Calculated c-axis thermal expansion coefficient at 300 K, bulk modulus and mean nearest-neighbour distance of crystals that contain yttrium

The following table holds the c-axis thermal expansion coefficient at 300 K, bulk modulus and mean nearest-neighbour distance of 11 crystals that contain yttrium. All values come from calculations with PET-OMAD-S in UPET.

```json
[
  {"crystal": "YAg2 (I4/mmm)", "c-axis thermal expansion coefficient at 300 K (×10⁻⁶/K)": 16.95, "bulk modulus (GPa)": 83, "mean nearest-neighbour distance (Å)": 2.9784},
  {"crystal": "YAu2 (I4/mmm)", "c-axis thermal expansion coefficient at 300 K (×10⁻⁶/K)": 12.41, "bulk modulus (GPa)": 107, "mean nearest-neighbour distance (Å)": 2.9761},
  {"crystal": "LiYSe2 (R-3m)", "c-axis thermal expansion coefficient at 300 K (×10⁻⁶/K)": 36.67, "bulk modulus (GPa)": 43, "mean nearest-neighbour distance (Å)": 2.8023},
  {"crystal": "KYO2 (R-3m)", "c-axis thermal expansion coefficient at 300 K (×10⁻⁶/K)": 29.29, "bulk modulus (GPa)": 84, "mean nearest-neighbour distance (Å)": 2.4093},
  {"crystal": "YSc2N3 (P-3m1)", "c-axis thermal expansion coefficient at 300 K (×10⁻⁶/K)": 5.38, "bulk modulus (GPa)": 187, "mean nearest-neighbour distance (Å)": 2.2851},
  {"crystal": "YSc2InN4 (R-3m)", "c-axis thermal expansion coefficient at 300 K (×10⁻⁶/K)": 9.79, "bulk modulus (GPa)": 177, "mean nearest-neighbour distance (Å)": 2.2823},
  {"crystal": "Y2ScGaN4 (R-3m)", "c-axis thermal expansion coefficient at 300 K (×10⁻⁶/K)": 11.56, "bulk modulus (GPa)": 180, "mean nearest-neighbour distance (Å)": 2.2763},
  {"crystal": "Y2ScAlN4 (R-3m)", "c-axis thermal expansion coefficient at 300 K (×10⁻⁶/K)": 9.04, "bulk modulus (GPa)": 184, "mean nearest-neighbour distance (Å)": 2.2551},
  {"crystal": "YScN2 (P3m1)", "c-axis thermal expansion coefficient at 300 K (×10⁻⁶/K)": -1.73, "bulk modulus (GPa)": 139, "mean nearest-neighbour distance (Å)": 2.2238},
  {"crystal": "YCuO2 (R-3m)", "c-axis thermal expansion coefficient at 300 K (×10⁻⁶/K)": 11.81, "bulk modulus (GPa)": 124, "mean nearest-neighbour distance (Å)": 1.9187},
  {"crystal": "YPO4 (I4_1/amd)", "c-axis thermal expansion coefficient at 300 K (×10⁻⁶/K)": 5.51, "bulk modulus (GPa)": 143, "mean nearest-neighbour distance (Å)": 1.6762}
]
```

Sorting by c-axis thermal expansion coefficient at 300 K, we find that the bulk modulus mostly falls as the c-axis thermal expansion coefficient at 300 K rises. A comparison of Y2ScGaN4 and YScN2 runs against this tendency. Y2ScGaN4 has the larger c-axis thermal expansion coefficient at 300 K of the two (11.56 ×10⁻⁶/K against -1.73 ×10⁻⁶/K), while its bulk modulus (180 GPa) is higher than that of YScN2 (139 GPa).

The 5 crystals that contain scandium have a mean c-axis thermal expansion coefficient at 300 K of 6.81 ×10⁻⁶/K, and the others have one of 18.77 ×10⁻⁶/K. The largest value of the c-axis thermal expansion coefficient at 300 K belongs to LiYSe2 (36.67 ×10⁻⁶/K) and the smallest to YScN2 (-1.73 ×10⁻⁶/K).